### Calculated work function and density of states near the Fermi level of films that contain nickel

For 15 films that contain nickel, work function and density of states near the Fermi level were calculated with PBEsol in VASP 6.6.1 and are tabulated below. All crystal structures had been relaxed with PBE before these calculations.

```
crystal	crystal structure	film	work function (eV)	DOS within 0.2 eV of the Fermi level (states/eV per atom)
NiSi2(110)	fluorite	9.6 Å	4.831	0.3
CoNiMo2(110)	Pmmm	6.5 Å	5.046	1.4
NiPd2IrGe2(001)	P-4m2	19.3 Å	4.782	0.5
NiGe(001)	Pnma	8.8 Å	4.566	0.5
CoNiSiGe(010)	Pmn2_1	16.0 Å	4.762	0.7
NiPtGe2(010)	Pmc2_1	12.1 Å	4.805	0.6
VNiPt(010)	Imm2	3.7 Å	4.752	2.2
Ni2Cu2Ag2SnSb(110)	–	9 Å, Sb at the surface	4.396	0.4
ZnNi(110)	P4/mmm	5.8 Å	4.625	0.5
Ni2SiGe(010)	P2_1/m	6.8 Å	4.706	0.4
Fe2Ni(10-10)	P-3m1	7.0 Å	4.805	0.9
Al2NiCu(110)	P4/mmm	6.2 Å	4.710	0.4
NiRu2Si6(100)	Immm	7.7 Å	4.932	0.4
Fe3CoNiPd(010)	Amm2	3.7 Å	4.701	1.1
NbNi3(100)	I4/mmm	5.5 Å	4.539	1.2
```

Across these crystals, the density of states near the Fermi level says little about the work function. The density of states near the Fermi level spans from 0.3 states/eV per atom for NiSi2(110) to 2.2 states/eV per atom for VNiPt(010).